The table below listed the ionisation energy, electron affinity and minimum direct gap of 8 sheets that contain tin, all calculated with r2SCAN in VASP 6.6.1. Before these calculations, the crystal structures had been relaxed with r2SCAN+rVV10.

```
crystal             form  ionisation energy (eV)  electron affinity (eV)  minimum direct gap (eV)
SnBiSbTe4       2 layers                    4.89                     4.3                      0.6
GeSnBi4Te8      2 layers                    5.06                     4.2                      0.9
SnSb2Te4        2 layers                    4.75                     4.2                      0.6
GeSnSb4Te8  single layer                    4.78                     4.2                      0.8
SnO             3 layers                    4.37                     3.8                      2.2
SnTe            3 layers                    4.27                     3.6                      0.8
GeSnS3      single layer                    5.84                     3.6                      2.2
SnSe            2 layers                    4.61                     3.4                      1.5
```

The largest electron affinity in the table belonged to SnBiSbTe4, at 4.3 eV, while SnSe had the smallest electron affinity, at 3.4 eV. The table showed a tendency for the minimum direct gap to be smaller in crystals whose electron affinity was larger. For GeSnBi4Te8 compared with SnTe, the tendency was reversed. The electron affinity was 4.2 eV against 3.6 eV, while the minimum direct gap was 0.9 eV against 0.8 eV, so GeSnBi4Te8 had the larger electron affinity and still the larger minimum direct gap. Averaged over the 3 crystals that contain antimony, the electron affinity was 4.2 eV. The remaining crystals averaged 3.7 eV.